The table below lists density of states near the Fermi level, mean nearest-neighbour distance and Fermi velocity for 7 crystals that contain ruthenium, all calculated at the LDA level with GPAW.

```json
[
  {"crystal": "TaRuGe", "structure": "P-6m2", "DOS within 0.2 eV of the Fermi level (states/eV per atom)": 0.48, "mean nearest-neighbour distance (Å)": 2.566, "mean Fermi velocity (×10⁵ m/s)": 5.953},
  {"crystal": "NbRuGe", "structure": "P-6m2", "DOS within 0.2 eV of the Fermi level (states/eV per atom)": 0.49, "mean nearest-neighbour distance (Å)": 2.566, "mean Fermi velocity (×10⁵ m/s)": 5.778},
  {"crystal": "RuW", "structure": "WC type", "DOS within 0.2 eV of the Fermi level (states/eV per atom)": 0.78, "mean nearest-neighbour distance (Å)": 2.703, "mean Fermi velocity (×10⁵ m/s)": 5.283},
  {"crystal": "PtRu", "structure": "CsCl type", "DOS within 0.2 eV of the Fermi level (states/eV per atom)": 1.35, "mean nearest-neighbour distance (Å)": 2.642, "mean Fermi velocity (×10⁵ m/s)": 4.165},
  {"crystal": "VRuGe", "structure": "P-6m2", "DOS within 0.2 eV of the Fermi level (states/eV per atom)": 0.73, "mean nearest-neighbour distance (Å)": 2.501, "mean Fermi velocity (×10⁵ m/s)": 4.061},
  {"crystal": "TiAlRuW", "structure": "F-43m", "DOS within 0.2 eV of the Fermi level (states/eV per atom)": 1.03, "mean nearest-neighbour distance (Å)": 2.639, "mean Fermi velocity (×10⁵ m/s)": 3.600},
  {"crystal": "TaAlCoRu", "structure": "P4mm", "DOS within 0.2 eV of the Fermi level (states/eV per atom)": 0.57, "mean nearest-neighbour distance (Å)": 2.567, "mean Fermi velocity (×10⁵ m/s)": 3.333}
]
```

For density of states near the Fermi level, the range runs from 0.48 states/eV per atom for TaRuGe up to 1.35 states/eV per atom for PtRu. As a rule, a larger mean nearest-neighbour distance goes along with a higher density of states near the Fermi level in this table. Against this trend, TaRuGe has a larger mean nearest-neighbour distance than VRuGe (2.566 Å and 2.501 Å), but its density of states near the Fermi level of 0.48 states/eV per atom is lower than the 0.73 states/eV per atom of VRuGe. On average, the density of states near the Fermi level comes to 0.57 states/eV per atom for the 3 crystals that contain germanium, against 0.93 states/eV per atom for the rest.